Table of elastic constant C44, elastic constant C12 and density for crystals of three elements

The table lists the elastic constant C44, elastic constant C12 and density of 10 crystals of three elements. All values were calculated with PET-OMat-S+D3(BJ) in UPET.

```
crystal               C44 (GPa)  C12 (GPa)  density (g/cm³)
Ca6SeS5 (P-62m)              39      40.00            2.862
Al3As2P (P6_3mc)             34      55.49            3.309
Ga5InP6 (P3m1)               36      53.55            4.263
Zr4Se3S5 (P3m1)              15      26.16            4.630
Zr3Si3N8 (R-3m)              52     181.64            5.127
Ga2TeSe (P6_3mc)              8      21.44            5.272
VCoSi (half-Heusler)         99     127.93            5.941
MoSeS (P-3m1)                13      49.50            6.165
Bi2S2O (P4/nmm)              15      81.91            7.650
LiTlC (half-Heusler)         49      31.94            8.856
```

The density of LiTlC is 8.856 g/cm³, the highest in the table. The density of Ca6SeS5 is 2.862 g/cm³, the lowest. The data give no clear trend between the density and the elastic constant C44.